Net spin moment per atom outside the frozen 4f shells, formation energy and volume per atom for a set of crystals that contain cadmium

Calculated net spin moment per atom outside the frozen 4f shells, formation energy and volume per atom are given for 8 crystals that contain cadmium. The calculations used PBE and were run in VASP 6.6.1. Mean atomic masses in the table are derived from the formulae, not from the calculations.

```
crystal	structure	mean atomic mass (u)	net moment per atom, without frozen 4f (μB)	formation energy (eV/atom)	volume per atom (Å³)
Dy5Cd4Ni2	Pbam	125	0.0	-0.400	23.2
TbTmCd2Ni8	R3m	85	0.0	-0.359	14.3
PrAl8Cd2Ni2	Cmcm	54	0.0	-0.280	17.0
Ho3Tm2Cd4Fe2	Pbam	127	0.2	-0.163	23.0
Dy4CdFe	F-43m	136	0.0	-0.138	25.2
ErCd2Co9	R-3m	77	1.1	0.019	13.7
Dy4CrCd	F-43m	136	0.4	0.040	26.7
SmCd2Fe9	P4/mbm	73	1.8	0.102	14.9
```

At the upper end of the formation energy range is SmCd2Fe9 with 0.102 eV/atom. At the lower end is Dy5Cd4Ni2 with -0.400 eV/atom. Crystals with a larger net spin moment per atom outside the frozen 4f shells tend to have a higher formation energy as well, though not in every case. The tendency does not hold for Ho3Tm2Cd4Fe2 compared with Dy4CdFe. With a larger net spin moment per atom outside the frozen 4f shells (0.2 μB, against 0.0 μB for Dy4CdFe), Ho3Tm2Cd4Fe2 has a lower formation energy, -0.163 eV/atom against -0.138 eV/atom. A mean formation energy of -0.346 eV/atom is found for the 3 crystals that contain nickel, and one of -0.028 eV/atom for the rest.

Whether each of these crystals can be synthesised is not shown by calculations of this kind, and some are known only on paper.